**Crystals that contain oxygen and their calculated effective electron mass and minimum direct gap**

We used CP2K with PBE+D3 to calculate the effective electron mass and minimum direct gap of 16 crystals that contain oxygen, and the table summarizes what came out. All structures were relaxed with PBE before these calculations. The column of mean atomic masses is derived from the formulas, not from the calculations.

| crystal | electron mass (mₑ) | minimum direct gap (eV) | mean atomic mass (u) |
|---|---|---|---|
| ZnSnO3 (R32) | 0.2 | 1.149 | 46.4 |
| In2Ge2O7 (C2/m) | 0.2 | 1.673 | 44.3 |
| MgSnO3 (R32) | 0.2 | 2.173 | 38.2 |
| AlInO3 (R-3c) | 0.3 | 2.032 | 38.0 |
| SrCaSn2O6 (I-42m) | 0.3 | 1.720 | 46.1 |
| LiInO2 (R-3m) | 0.3 | 2.338 | 38.4 |
| BaSnO3 (R32) | 0.3 | 1.286 | 60.8 |
| LuAl3O6 (R3) | 0.4 | 4.908 | 35.2 |
| Rb6AlGaO6 (Cm) | 0.4 | 2.417 | 50.4 |
| GeO2 (P6_222) | 0.4 | 3.051 | 34.9 |
| SrSn2PbO6 (I-42m) | 0.4 | 1.677 | 62.8 |
| Mg3N2O8 (P2_1/c) | 0.5 | 4.993 | 17.6 |
| LiZnP2HO7 (P-1) | 0.5 | 4.559 | 20.6 |
| SiCO4 (Cc) | 0.6 | 6.484 | 17.3 |
| RbAu3O2 (P-3m1) | 1.4 | 1.860 | 118.1 |
| RbAg3O2 (P-3m1) | 1.5 | 1.387 | 73.5 |

Across the table, the minimum direct gap ranges from 1.149 eV for ZnSnO3 to 6.484 eV for SiCO4. On the whole, crystals with a larger minimum direct gap tend to have a lower mean atomic mass, although the trend is not without exceptions. RbAu3O2 and ZnSnO3 run against this tendency. Although the minimum direct gap of RbAu3O2 is larger, 1.860 eV as against 1.149 eV, its mean atomic mass (118.1 u) is higher than that of ZnSnO3 (46.4 u). The same holds for Rb6AlGaO6 relative to In2Ge2O7, where the minimum direct gap is larger for Rb6AlGaO6 (2.417 eV versus 1.673 eV) while the mean atomic mass is higher for Rb6AlGaO6, at 50.4 u against 44.3 u. Taken as a group, the 5 crystals that contain tin average 1.601 eV in minimum direct gap, against 3.246 eV for all other entries. Whether every one of these crystals can actually be made is not something these calculations show, and some are known only on paper.